Calculated surface energy, mean nearest-neighbour distance, work function and maximum atomic spin moment of films with (001) faces

The table below lists the surface energy, mean nearest-neighbour distance, work function and maximum atomic spin moment of 14 films with (001) faces, all calculated with PBEsol in Quantum ESPRESSO.

| crystal | crystal structure | film | surface energy (J/m²) | mean nearest-neighbour distance (Å) | work function (eV) | max. spin moment of an atom (μB) |
|---|---|---|---|---|---|---|
| VF2(001) | rutile | 8.1 Å | 1.09 | 2.0099 | 2.45 | 2.212 |
| CrF2(001) | P2_1/c | 7.1 Å | 0.89 | 1.9652 | 4.47 | 3.063 |
| CoNi(001) | Fd-3m | 3.5 Å | 2.77 | 2.3448 | 4.88 | 1.877 |
| Fe4Co(001) | I4/mmm | 21.1 Å | 3.07 | 2.4194 | 4.04 | 2.883 |
| Fe(001) | bcc | 10.1 Å | 2.96 | 2.4092 | 4.03 | 2.913 |
| NiAu(001) | C2/m | 17.1 Å | 1.58 | 2.5261 | 5.29 | 0.596 |
| MnAl2ReSn2(001) | P-4m2 | 12.2 Å | 1.05 | 2.6415 | 4.60 | 2.721 |
| Co2Rh(001) | Immm | 7.7 Å | 2.63 | 2.4476 | 4.52 | 1.910 |
| CoCu(001) | P2/m | 14.2 Å | 1.97 | 2.4114 | 5.04 | 1.731 |
| Co2NiCu2(001) | Immm | 12.4 Å | 3.22 | 2.4149 | 4.35 | 1.854 |
| MgFe2O3(001) | I4/mmm | 12.9 Å | 1.03 | 2.0822 | 3.29 | 3.354 |
| Mn2Co(001) | Fmmm | 6.0 Å | 3.35 | 2.3897 | 5.09 | 1.726 |
| CoO(001) | rock salt | 16.7 Å | 0.52 | 2.0342 | 4.40 | 2.493 |
| CoCu2(001) | I4/mmm | 22.0 Å | 1.87 | 2.4493 | 4.75 | 1.678 |

Crystals with a larger maximum atomic spin moment mostly show a smaller work function, even if a few do not follow this pattern. A counterexample is provided by CrF2(001) and VF2(001). With a maximum atomic spin moment of 3.063 μB, CrF2(001) lies above VF2(001) at 2.212 μB, but its work function, at 4.47 eV, is larger than the 2.45 eV found for VF2(001). For MnAl2ReSn2(001) and Co2NiCu2(001), the maximum atomic spin moment values are 2.721 μB and 1.854 μB, respectively, so MnAl2ReSn2(001) has the larger maximum atomic spin moment. Its work function of 4.60 eV is nevertheless larger than the 4.35 eV of Co2NiCu2(001), which again goes against the tendency. Of the crystals in the table, MgFe2O3(001) has the largest maximum atomic spin moment, at 3.354 μB, and NiAu(001) the smallest, at 0.596 μB.